## Table of mean nearest-neighbour distance, band gap, surface energy and work function for films that contain scandium

Using VASP, I obtained the mean nearest-neighbour distance, band gap, surface energy and work function of 11 films that contain scandium at the PBEsol level. These calculated values are listed in the table.

| crystal | crystal structure | film | mean nearest-neighbour distance (Å) | band gap (eV) | surface energy (J/m²) | work function (eV) |
|---|---|---|---|---|---|---|
| LuScPCl(11-20) | R3m | 7.6 Å | 2.5810 | 0.00 | 1.2 | 3.2 |
| Sc4AlN5(100) | C2/m | 18.0 Å | 2.1036 | 0.00 | 3.6 | 3.2 |
| ScAg(110) | CsCl type | 7.2 Å | 2.8567 | 0.00 | 1.3 | 3.6 |
| ScN(001) | rock salt | 18.0 Å | 2.2055 | 0.00 | 1.3 | 3.6 |
| LiSc2Pt(110) | Heusler | 9.2 Å | 2.7292 | 0.00 | 1.4 | 3.8 |
| Mg3Sc(111) | Cu3Au type | 5.2 Å | 2.9745 | 0.00 | 0.9 | 3.8 |
| MgSc(110) | CsCl type | 12.6 Å | 3.0464 | 0.00 | 1.2 | 3.8 |
| ScTaAl2(100) | Pmn2_1 | 3.8 Å | 2.6555 | 0.00 | 1.8 | 3.9 |
| ScNbSi2(100) | Pmn2_1 | 7.3 Å | 2.5020 | 0.00 | 2.0 | 3.9 |
| LuScNi2Sb2(11-20) | R3m | 6.5 Å | 2.5594 | 0.00 | 1.6 | 4.0 |
| ScBi(001) | rock salt | 18.0 Å | 2.9401 | 0.00 | 0.6 | 4.2 |

In this set, the surface energy is highest for Sc4AlN5(100) and lowest for ScBi(001), at 3.6 J/m² and 0.6 J/m² respectively. On the whole, the surface energy falls as the mean nearest-neighbour distance rises: where the mean nearest-neighbour distance is larger, the surface energy is mostly lower. An exception is ScTaAl2(100): its mean nearest-neighbour distance of 2.6555 Å is larger than that of ScN(001) (2.2055 Å), but its surface energy is higher, 1.8 J/m² compared with 1.3 J/m².